This table collects the density of states near the Fermi level and work function of 8 films with (010) faces. Each value was calculated in VASP with r2SCAN. Before these calculations, all structures were relaxed with PBEsol.

```
crystal          crystal structure    film  DOS within 0.2 eV of the Fermi level (states/eV per atom)  work function (eV)
Nb6AsP5(010)                  Imm2   5.0 Å                                                       0.79                4.52
Al3Ni(010)                    Pnma   3.7 Å                                                       0.79                4.21
TaW2Si4Ge2(010)                 Cm   6.9 Å                                                       0.63                4.27
ZrPtSi2(010)                Pmc2_1  13.8 Å                                                       0.61                3.00
IrTe2(010)                    C2/m   6.0 Å                                                       0.55                5.00
NiRuGe2(010)                Pmc2_1   6.2 Å                                                       0.52                4.22
InAgBi(010)                   Imm2   6.3 Å                                                       0.50                3.95
Ta2NbN3(010)                  Imm2  13.5 Å                                                       0.31                4.54
```

No clear trend connects the density of states near the Fermi level with the work function among these crystals.